The table lists the volume per atom and density of states near the Fermi level of 16 crystals of space group Cm, calculated with PBE in CP2K 2026.2.

```
crystal      volume per atom (Å³)  DOS within 0.2 eV of the Fermi level (states/eV per atom)
AlIn2As2N                  22.394                                                        0.0
AlGa3AsN3                  14.134                                                        0.1
GeSn7                      35.380                                                        0.1
TaNb2N3                    10.899                                                        0.1
MoSiGe                     14.584                                                        0.1
ZrSi3Ge2C2                 15.162                                                        0.1
TaNb3As2P2                 16.858                                                        0.2
CuAgGeTe3                  30.587                                                        0.2
HfSi3SnC3                  14.475                                                        0.3
TaNb3Bi2As2                20.642                                                        0.3
Al4Ni3                     13.271                                                        0.4
WMoN3F3                    15.850                                                        0.4
TaW2Mo2                    16.315                                                        0.4
Cu2AuAsSe3S                23.037                                                        0.6
TaNb2C3                    11.556                                                        0.8
Ti2NiMo3                   15.333                                                        1.1
```

The table shows no clear relation between the volume per atom and the density of states near the Fermi level.